# Maximum shift of a host atom, defect formation energy and outward shift of the neighbours of selected point defects in crystals that contain manganese

For 9 point defects in crystals that contain manganese, the maximum shift of a host atom, defect formation energy and outward shift of the neighbours given below were computed with VASP 6.6.1 at the r2SCAN level.

```
crystal     crystal structure                                      defect  max. shift of a host atom (Å)  defect formation energy (eV)  mean outward shift of neighbours (Å)
KMnBi                  P4/nmm                Mn vacancy, cell of 23 atoms                          0.147                         1.442                                -0.063
MnNiSb           half-Heusler         Sb-on-Ni antisite, cell of 24 atoms                          0.319                         3.712                                 0.264
MnAuSn           half-Heusler                Sn vacancy, cell of 23 atoms                          0.036                         2.345                                 0.022
Sr2MnO4                I4/mmm  O vacancy (next to 1 Mn), cell of 27 atoms                          0.193                         4.111                                 0.111
Ba3Mn2O8                 R-3m   O vacancy (5-fold site), cell of 25 atoms                          0.851                         3.699                                 0.850
Na14Mn2O9                 P-3  Na vacancy (site 1 of 3), cell of 24 atoms                          0.242                         0.789                                 0.198
ZrMnF6                  Fm-3m                Mn vacancy, cell of 31 atoms                          0.123                         7.842                                 0.102
LiMn2InTe4              I-42m         In-on-Mn antisite, cell of 32 atoms                          0.174                         1.015                                 0.172
MgMnO3                    R-3         Mg-on-Mn antisite, cell of 40 atoms                          0.136                         2.628                                 0.119
```

The largest maximum shift of a host atom in the table, 0.851 Å, belongs to the O vacancy in Ba3Mn2O8, and the smallest, 0.036 Å, to the Sn vacancy in MnAuSn. A larger maximum shift of a host atom is, for the most part, accompanied by a larger outward shift of the neighbours. This tendency is not without exceptions. Although the Mn vacancy in KMnBi has the larger maximum shift of a host atom (0.147 Å against 0.123 Å for the Mn vacancy in ZrMnF6), its outward shift of the neighbours of -0.063 Å is smaller than that of the Mn vacancy in ZrMnF6, 0.102 Å. Defect energies are reported for neutral defects, with atoms exchanged against the pure elements.